**Surface energy and mean nearest-neighbour distance of films that contain bromine**

Calculations with PET-MAD-S 1.6 in UPET give the surface energy and mean nearest-neighbour distance of the 11 films that contain bromine shown in the table.

\begin{tabular}{lrrrr}
\hline
crystal & crystal structure & film & surface energy (J/m²) & mean nearest-neighbour distance (Å) \\
\hline
SrBrF(100) & P4/nmm & 10.5 Å & 0.542 & 2.67 \\
Cu2PBr(11-20) & R3m & 3.6 Å & 0.373 & 2.22 \\
AgBr(110) & rock salt & 14.0 Å & 0.348 & 2.81 \\
Na5Br2Cl3(001) & C2/m & 12.8 Å & 0.251 & 2.76 \\
Cd2AsBr(11-20) & P3m1 & 9.0 Å & 0.217 & 2.59 \\
Rb2BrCl(110) & P4/mmm & 8.7 Å & 0.204 & 3.41 \\
Zn6As3BrCl2(10-10) & P31m & 12.3 Å & 0.190 & 2.37 \\
CsCdBr3(10-10) & P6\_3/mmc & 6.6 Å & 0.118 & 2.95 \\
TlBr(110) & rock salt & 4.6 Å & 0.115 & 3.08 \\
CsBrF6(11-20) & R-3 & 8.0 Å & 0.104 & 2.02 \\
Cs2SeBr6(111) & Fm-3m & 12.3 Å & 0.084 & 2.85 \\
\hline
\end{tabular}

No consistent connection between mean nearest-neighbour distance and surface energy appears in the table. The mean nearest-neighbour distance of AgBr(110) (2.81 Å) is close to that of Cs2SeBr6(111) (2.85 Å), while the surface energy is 0.348 J/m² and 0.084 J/m² respectively.